**Computed volume per atom and band gap of crystals of space group P-43m**

For 13 crystals of space group P-43m, we calculated the volume per atom and band gap with LDA, using Quantum ESPRESSO 7.5. The results are given below.

```
crystal      volume per atom (Å³)  band gap (eV)
Fe4N                         9.51          0.000
Ga4C                        15.07          0.000
Zr3HfNi4Sn4                 18.09          0.495
Al4As3N                     18.51          0.000
Si7Ge                       19.88          0.260
Ga4AsP3                     20.16          1.092
Mg4Ag4Sb3As                 21.22          0.000
Ga4As3P                     21.40          0.793
Mg3CdSe4                    25.76          1.916
Ga4Sb3As                    26.18          0.000
MgCd3Se4                    26.72          0.899
CdHg3Te4                    33.46          0.000
SiPb4IBr3                   37.88          0.000
```

SiPb4IBr3 has the largest volume per atom in the table, and Fe4N has the smallest volume per atom. In this table, the band gap and the volume per atom vary largely independently of each other. Crystals that contain cadmium, 3 in number, have a mean volume per atom of 28.65 Å³, whereas the others have one of 20.79 Å³.